# Crystals that contain nitrogen: calculated shear modulus, longitudinal speed of sound, elastic constant C11 and volume per atom

We calculated the shear modulus, longitudinal speed of sound, elastic constant C11 and volume per atom for 9 crystals that contain nitrogen and collected the results in the table below. The method was PET-OMat-S, and the program was UPET.

| crystal | structure | shear modulus (GPa) | longitudinal speed of sound (km/s) | C11 (GPa) | volume per atom (Å³) |
|---|---|---|---|---|---|
| Mn6Co2CN | P4/mmm | 57.98 | 5.126 | 221.91 | 10.9 |
| Hf2WMoN4 | P4mm | 123.40 | 5.865 | 481.42 | 10.9 |
| ZnGeN2 | P3m1 | 80.03 | 6.574 | 254.96 | 12.0 |
| Nb2AlN | P6_3/mmc | 79.36 | 6.612 | 237.57 | 14.3 |
| Nb4WCN4 | R3m | 96.65 | 6.708 | 410.77 | 11.0 |
| MgSnN2 | R-3m | 109.08 | 6.921 | 346.12 | 11.6 |
| TiMoN2 | P-3m1 | 182.30 | 8.676 | 478.50 | 9.9 |
| AlInB4N6 | P3m1 | 176.33 | 10.217 | 425.67 | 8.2 |
| AlN | zinc blende | 125.27 | 10.575 | 289.68 | 10.7 |

Of all the crystals, Hf2WMoN4 had the highest elastic constant C11 (481.42 GPa), while Mn6Co2CN had the lowest (221.91 GPa). As a rule, a higher shear modulus went along with a higher elastic constant C11 in this table. The rule was a tendency, and it had exceptions. The trend breaks for AlInB4N6 and Hf2WMoN4. Although the shear modulus of AlInB4N6 is higher (176.33 GPa, compared with 123.40 GPa for Hf2WMoN4), the elastic constant C11 of AlInB4N6 is lower (425.67 GPa, compared with 481.42 GPa). A close look at Hf2WMoN4 and AlN was useful. Their shear modulus was almost equal, 123.40 GPa and 125.27 GPa, yet the elastic constant C11 was 481.42 GPa for Hf2WMoN4 and 289.68 GPa for AlN. A calculation of this kind could not tell us whether all of these crystals can be made. Several of them exist only on paper.